Distance to the site's neighbours, density of states near the Fermi level and change in volume per atom of point defects in crystals that contain carbon

Below are 9 point defects in crystals that contain carbon with their distance to the site's neighbours, density of states near the Fermi level and change in volume per atom. We computed them with PBEsol, using VASP 6.6.1.

```
crystal     crystal structure                      defect  mean distance to neighbours (Å)  DOS within 0.4 eV of the Fermi level (states/eV per atom)  change in volume (%)
Zr4Nb2C3N3              P-3m1                     16.7% P                           2.6214                                                       0.32                   3.3
Ga2Fe6C                P4/mmm                      25% Zn                           2.5940                                                       0.81                   0.0
NbSiC2                    R3m  Bi-doped, cell of 28 atoms                           2.3569                                                       0.39                   4.4
Zr3HfCN3                 I4mm                     8.33% O                           2.3487                                                       0.27                   0.1
Si5GeC4                 I-4m2                     12.5% P                           2.2764                                                       0.17                   5.7
Hf2HC                    R-3m   N-doped, cell of 28 atoms                           2.2196                                                       0.44                  −0.8
Nb3C2I                  P-3m1                     16.7% W                           2.1191                                                       0.50                  −1.9
MoSiC2                    R3m  Ga-doped, cell of 28 atoms                           2.0439                                                       0.43                   1.3
Si6GeC5                  Pmm2                       10% B                           1.9686                                                       0.05                   2.2
```

A higher density of states near the Fermi level tends to go with a smaller change in volume per atom. The trend fails for Bi-doped NbSiC2 and Zr3HfCN3 with 8.33% O. Bi-doped NbSiC2 has the higher density of states near the Fermi level of the two, 0.39 states/eV per atom against 0.27 states/eV per atom. Still, its change in volume per atom is larger, at 4.4 % against 0.1 %. The density of states near the Fermi level is highest for Ga2Fe6C with 25% Zn, with 0.81 states/eV per atom, and lowest for Si6GeC5 with 10% B, with 0.05 states/eV per atom.